The values in the table are computed ones: the volume per atom and density of 8 crystals of space group P-3m1, from PBE runs in the unnamed plane-wave code. Unlike the other columns, the mean atomic mass needs no calculation. It follows from the formula.

| crystal | mean atomic mass (u) | volume per atom (Å³) | density (g/cm³) |
|---|---|---|---|
| Sn3I2 | 122 | 47.8 | 4.239 |
| In2Te2O | 100 | 35.8 | 4.647 |
| Sr2Ge2As | 79 | 34.6 | 3.791 |
| Ca2Sn2N | 66 | 23.8 | 4.628 |
| Sc2Ga4S | 57 | 19.8 | 4.799 |
| Ga3AsN2 | 52 | 13.0 | 6.663 |
| ZnCd2O3 | 56 | 12.4 | 7.570 |
| ZrNb2C3 | 52 | 11.8 | 7.336 |

Sorted from the highest density to the lowest density, the list starts with ZnCd2O3 at 7.570 g/cm³ and ends with Sr2Ge2As at 3.791 g/cm³. A lower density is usually found in the crystals with a larger volume per atom, although not in every case. Compare Sn3I2 with Sr2Ge2As. Although Sn3I2 has a larger volume per atom (47.8 Å³ versus 34.6 Å³), its density is higher (4.239 g/cm³ versus 3.791 g/cm³). Density is the mean atomic mass divided by the volume per atom. For Sn3I2 the mean mass is 122 u, against 79 u for Sr2Ge2As, and this outweighs the larger volume per atom of Sn3I2, so Sn3I2 is the denser one.